**Table of band gap and electron affinity for films with (100) faces that contain nitrogen**

For 9 films with (100) faces that contain nitrogen, we report the band gap and electron affinity as obtained from calculations with PBE0@PBE, run in GPAW 26.7.0. Structural relaxation was done in a separate, earlier step with PBE, and the values here were computed on the resulting structures.

| crystal | crystal structure | film | band gap (eV) | electron affinity (eV) |
|---|---|---|---|---|
| GaIn2N3(100) | Cmc2_1 | 5.2 Å | 1.800 | 4.3 |
| AlGa2P2N(100) | Imm2 | 7.3 Å | 1.919 | 4.1 |
| AlNO4(100) | I-4 | 6.9 Å | 5.145 | 3.6 |
| AlB2N3(100) | I-4m2 | 6.8 Å | 3.572 | 3.3 |
| SiGeN2O(100) | P2_1 | 19.3 Å | 5.165 | 3.0 |
| MgSiN2(100) | Pna2_1 | 8.0 Å | 4.123 | 2.0 |
| Si2CN4(100) | Aea2 | 13.8 Å | 5.870 | 2.0 |
| Al2BN3(100) | Cmc2_1 | 8.9 Å | 4.601 | 1.5 |
| Li2CN2(100) | I4/mmm | 7.4 Å | 5.292 | 0.9 |

The electron affinity is largest for GaIn2N3(100), with 4.3 eV, and smallest for Li2CN2(100), with 0.9 eV. The electron affinities and band gaps in the table broadly move in opposite directions, so that a crystal with a larger electron affinity usually has a smaller band gap. An example that runs the other way is AlNO4(100), whose electron affinity of 3.6 eV is larger than the 2.0 eV of MgSiN2(100), while its band gap, 5.145 eV, is larger than the 4.123 eV found for MgSiN2(100).